Computed estimated Vickers hardness, Debye temperature and volume per atom for a set of crystals of space group Pm

This table reports calculated estimated Vickers hardness, Debye temperature and volume per atom for 8 crystals of space group Pm. All values come from PET-OMat-S+D3(BJ) calculations performed in UPET.

| crystal | estimated Vickers hardness (GPa) | elastic Debye temperature (K) | volume per atom (Å³) |
|---|---|---|---|
| AlGaInSb3 | 3.60 | 227 | 30.9 |
| AlGaInSb2As | 3.96 | 245 | 28.8 |
| Si2Ge3SnN8 | 10.14 | 537 | 12.4 |
| Al4SbAsP2 | 5.37 | 382 | 22.9 |
| AlGaInAs3 | 4.89 | 293 | 24.6 |
| AlInSbAs | 3.87 | 248 | 28.6 |
| AlGaSbAs | 4.83 | 292 | 25.9 |
| Ga2In2Sb2AsP | 3.80 | 238 | 27.9 |

An inverse relation between volume per atom and Debye temperature is apparent. Crystals whose volume per atom is larger generally have a lower Debye temperature, though not in every case. AlGaInSb2As and Ga2In2Sb2AsP go against this tendency. AlGaInSb2As has the larger volume per atom of the two (28.8 Å³ against 27.9 Å³). Yet its Debye temperature is higher: 245 K against 238 K. Of the crystals in the table, 5 contain indium. Their volume per atom averages 28.2 Å³, against 20.4 Å³ for the others.